The table lists Poisson's ratio and formation energy for 12 crystals of three elements, calculated with PET-MAD-S 1.6 in UPET.

```
crystal   structure  Poisson's ratio  formation energy (eV/atom)
Hf3Si3N8         Pm             0.41                       -1.37
MgCuSe2        P3m1             0.37                       -0.73
GaAl3As4      P-43m             0.25                       -0.57
TiNbB2       P4/mmm             0.23                       -0.53
GaInSe2         R3m             0.26                       -0.45
RbLi2Au3      P-3m1             0.31                       -0.38
TiAl2Cu      P4/mmm             0.26                       -0.36
W2MoN3        P-6m2             0.33                       -0.28
AgInTe2        R-3m             0.30                       -0.28
LiGaAg2     Heusler             0.33                       -0.20
TiGa6W         C2/m             0.26                       -0.17
Si2Ge3Sn     C222_1             0.25                        0.04
```

Across these entries the formation energy and the Poisson's ratio vary without a clear pattern between them. Si2Ge3Sn has the highest formation energy (0.04 eV/atom), Hf3Si3N8 the lowest (-1.37 eV/atom).